What follows is a table of 20 point defects in crystals that contain oxygen. The maximum atomic spin moment, distance to the site's neighbours and change in volume per atom in it were calculated at the PBE level with VASP.

```
crystal    crystal structure                                                             defect  max. spin moment of an atom (μB)  mean distance to neighbours (Å)  change in volume (%)
Fe2SiO4               spinel                                         Al-doped, cell of 28 atoms                               3.7                            1.796                  0.96
HfSnO4                 P-4m2                                          V-doped, cell of 24 atoms                               0.8                            1.874                 -2.18
TaInO4                  Cmmm  Si-doped, +2% biaxial strain in the (100) plane, cell of 24 atoms                               0.3                            1.932                 -2.95
VO2                 P4_2/mnm                                          W-doped, cell of 24 atoms                               1.3                            1.938                  3.09
Ta2O5                   Pmmn                                                               5% N                               0.5                            1.948                  0.46
TiO2                    Pbcn                                                           12.5% Nb                               0.2                            2.005                  1.94
Ba2MgReO6              Fm-3m                                                            8.33% N                               0.4                            2.012                  0.64
YTaO4                   P2/c                                         Ti-doped, cell of 24 atoms                               0.1                            2.052                 -1.15
BaTiO3                   R3m                                                            16.7% N                               0.5                            2.058                  1.04
ZrSiO4              I4_1/amd                                         Cl-doped, cell of 36 atoms                               0.3                            2.061                  3.97
ZnSnO3                   R-3                                                           12.5% Cu                               0.6                            2.080                 -0.17
Al2GaInO6                 R3                                         Ti-doped, cell of 40 atoms                               0.8                            2.093                 -1.00
SrTi2PbO6               P4mm                                                           12.5% Bi                               0.2                            2.175                 10.25
NiO                rock salt                                         In-doped, cell of 32 atoms                               1.5                            2.183                  3.73
Mg2GeSnO6                 R3                                         Bi-doped, cell of 40 atoms                               0.2                            2.245                  1.42
Al2O3                    R-3                                         Ce-doped, cell of 40 atoms                               1.0                            2.273                  8.70
Y3TaO7                  Cmcm                                                           16.7% Zr                               0.5                            2.323                 -2.59
CeO2                fluorite                                         Gd-doped, cell of 24 atoms                               6.7                            2.393                  0.10
Y2O3                   P-3m1                                                            5.56% N                               0.5                            2.603                  0.42
Ba2I2O                  Ibam                                                           12.5% Se                               0.4                            3.823                 -1.55
```

For these crystals, knowing the maximum atomic spin moment doesn't tell you much about the change in volume per atom. In this set, Gd-doped CeO2 has the largest maximum atomic spin moment, 6.7 μB, and Ti-doped YTaO4 the smallest, 0.1 μB.